Here we give the elastic constant C33, Debye temperature, elastic constant C13 and elastic constant C44 for 7 crystals that contain bismuth. These are calculated values, obtained with SevenNet-l3i5+D3(BJ) in SevenNet 0.13.0.

```
crystal	C33 (GPa)	elastic Debye temperature (K)	C13 (GPa)	C44 (GPa)
Na2NbBiO6 (R3)	163	437.9	91.56	50.7
NaBiO3 (R-3c)	135	334.0	64.74	32.5
Al4BiAs3 (P3m1)	111	256.5	39.65	19.1
CaMg2Bi2 (P-3m1)	59	175.0	27.76	17.2
NaBiSe2 (R-3m)	50	196.4	26.66	21.6
LaScFeBiO6 (R3)	93	409.1	24.16	60.3
Li2BiCl5 (I4/m)	77	198.9	8.36	5.0
```

At the two ends of the Debye temperature range stand Na2NbBiO6, at the top with 437.9 K, and CaMg2Bi2, at the bottom with 175.0 K. Crystals with a higher elastic constant C33 tend to have a higher Debye temperature as well, though not without exceptions.

The trend has exceptions. NaBiO3 has a higher elastic constant C33 than LaScFeBiO6 (135 GPa against 93 GPa), yet its Debye temperature, 334.0 K, is lower than that of LaScFeBiO6, 409.1 K. If we split the table into crystals that contain oxygen and those that do not, the 3 in the first group have a mean Debye temperature of 393.7 K and the rest a mean of 206.7 K.